### Distance to the site's neighbours and maximum gap near the Fermi level of germanium-doped crystals

Here the distance to the site's neighbours and maximum gap near the Fermi level of 10 germanium-doped crystals are shown. Each value was calculated in GPAW, with LDA as the method.

| crystal | crystal structure | defect | mean distance to neighbours (Å) | max. gap near the Fermi level (eV) |
|---|---|---|---|---|
| Ga2AsP | P-4m2 | Ge-doped, cell of 32 atoms | 2.3870 | 0.91 |
| B2SbAs | R3m | Ge-doped, cell of 28 atoms | 2.4536 | 0.54 |
| AlGa2InAs4 | Cm | Ge-doped, cell of 32 atoms | 2.4711 | 0.30 |
| BN | – | Ge-doped, sheet, cell of 32 atoms | 1.8128 | 2.97 |
| AlGaSbAs | P3m1 | Ge-doped, −2% biaxial strain in the (0001) plane, cell of 36 atoms | 2.4040 | 0.33 |
| AlP | zinc blende | Ge-doped, cell of 32 atoms | 2.4204 | 1.07 |
| GaAlAs2 | P-4m2 | Ge-doped, cell of 32 atoms | 2.4147 | 0.85 |
| Al3AsP2 | I-4m2 | Ge-doped, cell of 30 atoms | 2.3803 | 1.32 |
| Mg2SiSnN4 | I-4 | Ge-doped, cell of 32 atoms | 1.8619 | 2.24 |
| AlBN2 | – | Ge-doped, sheet, cell of 32 atoms | 1.8719 | 2.07 |

For Ge-doped BN, the maximum gap near the Fermi level is largest in the table, at 2.97 eV. For Ge-doped AlGa2InAs4, it is smallest, at 0.30 eV. In general, the distance to the site's neighbours tends to be smaller where the maximum gap near the Fermi level is larger. This is a tendency, not a strict rule. An exception to this tendency is formed by Ge-doped AlP and Ge-doped AlGaSbAs. The maximum gap near the Fermi level of Ge-doped AlP is larger (1.07 eV against 0.33 eV), yet its distance to the site's neighbours (2.4204 Å) is larger than that of Ge-doped AlGaSbAs (2.4040 Å). A mean maximum gap near the Fermi level of 2.43 eV is found for the 3 crystals that contain nitrogen, and one of 0.76 eV for all the others.